Listed here are 8 crystals that contain boron together with their density of states near the Fermi level and volume per atom. The calculations used MS-PBEl as implemented in VASP 6.6.1. Unlike the other columns, the mean atomic mass needs no calculation beyond the formula.

<table>
<tr><th>crystal</th><th>structure</th><th>mean atomic mass (u)</th><th>DOS within 0.2 eV of the Fermi level (states/eV per atom)</th><th>volume per atom (Å³)</th></tr>
<tr><td>CrB2</td><td>P6/mmm</td><td>24.54</td><td>0.405</td><td>7.9</td></tr>
<tr><td>MnB2</td><td>P6/mmm</td><td>25.52</td><td>0.301</td><td>7.5</td></tr>
<tr><td>BAs</td><td>NiAs type</td><td>42.87</td><td>0.307</td><td>12.3</td></tr>
<tr><td>BAs</td><td>rock salt</td><td>42.87</td><td>0.376</td><td>12.1</td></tr>
<tr><td>AgPbBO4</td><td>I-4</td><td>55.70</td><td>0.286</td><td>14.5</td></tr>
<tr><td>Ta2WB6</td><td>R-3m</td><td>67.84</td><td>0.351</td><td>9.0</td></tr>
<tr><td>BaIr2B2</td><td>I4/mmm</td><td>108.68</td><td>0.250</td><td>17.7</td></tr>
<tr><td>BaPt2B2</td><td>I4/mmm</td><td>109.82</td><td>0.247</td><td>17.6</td></tr>
</table>

Of all entries, CrB2 has the highest density of states near the Fermi level (0.405 states/eV per atom) and BaPt2B2 the lowest (0.247 states/eV per atom). On the whole, mean atomic mass runs against density of states near the Fermi level: where the density of states near the Fermi level is higher, the mean atomic mass tends to be lower. Ta2WB6 and MnB2 go against this: Ta2WB6 has the higher density of states near the Fermi level of the two (0.351 states/eV per atom against 0.301 states/eV per atom), yet its mean atomic mass is higher, 67.84 u against 25.52 u.